In the table below are the formation energy and mean nearest-neighbour distance of 14 crystals that contain tantalum. These values were not taken from elsewhere but calculated by us with optB88-vdW in CP2K. The mean atomic mass in the table is not a result of the calculations but follows directly from the formula.

| crystal | structure | formation energy (eV/atom) | mean nearest-neighbour distance (Å) | mean atomic mass (u) |
|---|---|---|---|---|
| Ti2TaNbN4 | Pmm2 | −1.6451 | 2.17 | 53 |
| Ta2NbN3 | P-6 | −1.4494 | 2.08 | 83 |
| TaNb3S8 | P-6m2 | −1.2736 | 2.50 | 60 |
| TiTa2MoS8 | Pmm2 | −1.2714 | 2.45 | 64 |
| TaVN2 | P3m1 | −1.2184 | 2.02 | 65 |
| TaW3S8 | P-6m2 | −1.0978 | 2.44 | 82 |
| TaPtS4 | P2/m | −0.8128 | 2.45 | 84 |
| TaReW2S8 | P2/m | −0.8074 | 2.44 | 83 |
| TaNb2C3 | Immm | −0.7004 | 2.23 | 67 |
| Ta2NbMoC4 | R3m | −0.5283 | 2.22 | 75 |
| Ti3TaGe2 | I4mm | −0.4607 | 2.64 | 78 |
| ZrTi2TaSi4Ge4 | C222 | −0.3007 | 2.63 | 64 |
| TaAl3 | I4/mmm | −0.2259 | 2.76 | 65 |
| TaVMo | P3m1 | −0.0703 | 2.69 | 109 |

The mean nearest-neighbour distance ranges from 2.02 Å for TaVN2 up to 2.76 Å for TaAl3. The table suggests that a larger mean nearest-neighbour distance goes, more often than not, with a higher formation energy. This tendency does not hold everywhere. TaNb3S8 has a larger mean nearest-neighbour distance than Ta2NbMoC4 (2.50 Å against 2.22 Å), yet its formation energy of −1.2736 eV/atom is lower than the −0.5283 eV/atom of Ta2NbMoC4.